**Calculated values of electron affinity, ionisation energy and minimum direct gap for films with (11-20) faces that contain phosphorus**

For 6 films with (11-20) faces that contain phosphorus, I calculated the electron affinity, ionisation energy and minimum direct gap with PBE+D3(BJ) as implemented in Quantum ESPRESSO. The results are collected in the following table. The crystal structures had been relaxed with PBEsol before these calculations.

\begin{tabular}{lrrrrr}
\hline
crystal & crystal structure & film & electron affinity (eV) & ionisation energy (eV) & minimum direct gap (eV) \\
\hline
In2AsP(11-20) & R3m & 8.5 Å & 3.96 & 5.04 & 1.08 \\
Al2GaAs2P(11-20) & P3m1 & 5.9 Å & 5.01 & 5.33 & 0.46 \\
AlInP2(11-20) & R3m & 6.0 Å & 4.85 & 5.46 & 0.62 \\
Al2AsP(11-20) & R3m & 3.9 Å & 3.76 & 5.82 & 2.21 \\
Ga2PN(11-20) & P3m1 & 7.0 Å & 4.18 & 5.31 & 1.13 \\
GaInP2(11-20) & P3m1 & 8.0 Å & 3.73 & 5.42 & 1.81 \\
\hline
\end{tabular}

Al2GaAs2P(11-20) has the largest electron affinity in the table, at 5.01 eV, while the smallest electron affinity, 3.73 eV, belongs to GaInP2(11-20). Looking at the electron affinities and minimum direct gaps together, a larger electron affinity is mostly accompanied by a smaller minimum direct gap. This does not hold for Al2AsP(11-20) and GaInP2(11-20). Although the electron affinity of Al2AsP(11-20) is larger (3.76 eV compared with 3.73 eV), its minimum direct gap of 2.21 eV is larger than the 1.81 eV of GaInP2(11-20). The 3 crystals that contain aluminium have a mean electron affinity of 4.54 eV, compared with 3.96 eV for the others.